The table lists the band gap and lattice parameter c of 12 crystals of space group I-42d, calculated with N12 in VASP.

```
crystal  band gap (eV)   c (Å)
AgGaS2           1.451  10.415
LiGaSe2          2.210  10.798
Zn2SeS           1.962  10.992
MgGeAs2          0.765  11.047
CuInS2           0.463  11.050
AlInP2           1.890  11.197
ZnSnP2           1.198  11.236
CdGeAs2          0.000  11.298
MgGeSb2          0.258  12.102
MgGeBi2          0.000  12.547
ZnSnSb2          0.000  12.647
MgHgTe2          0.802  13.046
```

- Values of the lattice parameter c range from 10.415 Å for AgGaS2 to 13.046 Å for MgHgTe2.
- Crystals with a larger lattice parameter c tend to have a smaller band gap, though not without exceptions.
- An exception is seen for MgHgTe2 and CdGeAs2: MgHgTe2 has the larger lattice parameter c of the two (13.046 Å against 11.298 Å), yet its band gap is larger (0.802 eV against 0.000 eV).